# Results for crystals that contain silicon: band gap and effective electron mass

For 7 crystals that contain silicon, the table gives the band gap and effective electron mass as calculated with PBEsol in PySCF 2.15.1. Before these calculations, the structures were relaxed with PBE. Unlike the other columns, the mean atomic mass is taken from the formula, not from the calculations.

| crystal | structure | mean atomic mass (u) | band gap (eV) | electron mass (mₑ) |
|---|---|---|---|---|
| Hf3Si3N8 | P-6 | 52.3 | 2.3 | 0.51 |
| Si5Sn3 | C2/c | 62.1 | 0.4 | 0.24 |
| SiC | wurtzite | 20.0 | 2.2 | 0.34 |
| SiGe | wurtzite | 50.4 | 0.3 | 0.12 |
| ZnSiN2 | P3m1 | 30.4 | 0.8 | 0.26 |
| HfSi2SnO8 | I-4m2 | 40.1 | 2.4 | 0.40 |
| Zr3Si3N8 | P-6 | 33.6 | 2.0 | 0.46 |

- The band gap and the effective electron mass mostly rise together: crystals with a larger band gap usually show a larger effective electron mass.
- Compare SiC and Zr3Si3N8: the first has the larger band gap, 2.2 eV against 2.0 eV, but its effective electron mass is smaller, 0.34 mₑ against 0.46 mₑ.
- Taking the 3 crystals that contain nitrogen as a group, their mean effective electron mass is 0.41 mₑ, against 0.28 mₑ for all others.
- The effective electron mass ranges from 0.12 mₑ for SiGe to 0.51 mₑ for Hf3Si3N8.